Volume per atom and density of crystals of space group P-4m2

Here are 9 crystals of space group P-4m2. For each I give the volume per atom and density as I calculated them at the HSE06 level with VASP.

```
crystal,volume per atom (Å³),density (g/cm³)
MnBeSe2,21.3,4.33
AlAgS2,21.3,3.88
AlAgSe2,24.7,4.92
Ga3CuAs2Te2,25.0,5.62
AlAgTe2,30.8,5.26
MnCdTe2,34.0,5.15
MgHgTe2,34.5,5.77
HgPbSe2,34.6,6.78
In2BiSb,36.7,6.34
```

Going down the group, the volume per atom rises at every step: AlAgS2 21.3 Å³, AlAgSe2 24.7 Å³, AlAgTe2 30.8 Å³. As far as I can see, density and volume per atom tend to rise together here.

One case that goes against this is Ga3CuAs2Te2 and MnCdTe2: Ga3CuAs2Te2 has the higher density of the two (5.62 g/cm³ against 5.15 g/cm³), yet its volume per atom of 25.0 Å³ is smaller than the 34.0 Å³ of MnCdTe2. Density is the mean atomic mass divided by the volume per atom. With the mass in u and the volume in Å³, multiplying by 1.6605 gives g/cm³. Split by whether they contain aluminium, the crystals give mean volumes per atom of 25.6 Å³ (those 3) and 31.0 Å³ (the rest).